## Table of change in volume per atom, distance to the site's neighbours and substitution energy for point defects in crystals that contain selenium

The table below lists the change in volume per atom, distance to the site's neighbours and substitution energy of 12 point defects in crystals that contain selenium. All values were calculated with MACE-MPA-0 in MACE.

```
crystal,crystal structure,defect,change in volume (%),mean distance to neighbours (Å),substitution energy (eV)
La2SeO2,P-3m1,"S-doped, cell of 30 atoms",-0.75,3.094,-0.2
Pb4TeSe2S,Pmmm,"As-doped, cell of 32 atoms",-0.08,3.014,1.4
Cd4Te3Se,Pmm2,"Cl-doped, cell of 32 atoms",0.94,2.953,0.0
MgSe,wurtzite,"Te-doped, cell of 36 atoms",1.34,2.771,0.8
Mg2Cd4SeS5,P3m1,"Ag-doped, cell of 36 atoms",0.44,2.615,2.8
NaCrSe2,R-3m,"V-doped, cell of 28 atoms",0.12,2.601,-0.3
Cu3AsSe4,I-42m,"Mg-doped, cell of 32 atoms",2.17,2.579,-1.6
GaAgSe2,I-42d,"Zn-doped, cell of 32 atoms",-0.91,2.554,-0.5
NaCuSe,P4/nmm,"Co-doped, cell of 24 atoms",0.02,2.532,1.0
Ge2SnTe2Se,P3m1,"S-doped, cell of 24 atoms",-2.51,2.515,-0.2
GaCuSe2,I-42d,"As-doped, cell of 32 atoms",-0.17,2.390,1.0
ZrSeF2,P4/mmm,"Nb-doped, cell of 32 atoms",-1.25,2.103,3.1
```

The substitution energy is highest for Nb-doped ZrSeF2 (3.1 eV) and lowest for Mg-doped Cu3AsSe4 (-1.6 eV). No clear trend links the substitution energy to the change in volume per atom in this table. Defect energies are for neutral defects, with atoms exchanged with the pure elements.